The mean nearest-neighbour distance, band gap and surface energy of 7 films with (11-20) faces fill the table below. None of these numbers is measured. CP2K 2026.2 computes them all with rev-vdW-DF2.

```
crystal,crystal structure,film,mean nearest-neighbour distance (Å),band gap (eV),surface energy (J/m²)
HfN(11-20),wurtzite,6.9 Å,2.04,0.0,1.4
MoN(11-20),WC type,8.5 Å,2.13,0.0,2.4
CdHgS2(11-20),P3m1,4.1 Å,2.49,1.8,0.3
PdTeSe(11-20),P3m1,3.9 Å,2.57,0.3,0.7
GeSnTeSe(11-20),R3m,6.3 Å,2.68,0.6,0.5
BaPdAs(11-20),P-6m2,6.5 Å,2.78,0.0,0.9
Pb2SeS(11-20),R-3m,4.3 Å,2.78,1.6,0.3
```

Where the surface energy is higher, the band gap tends to be smaller.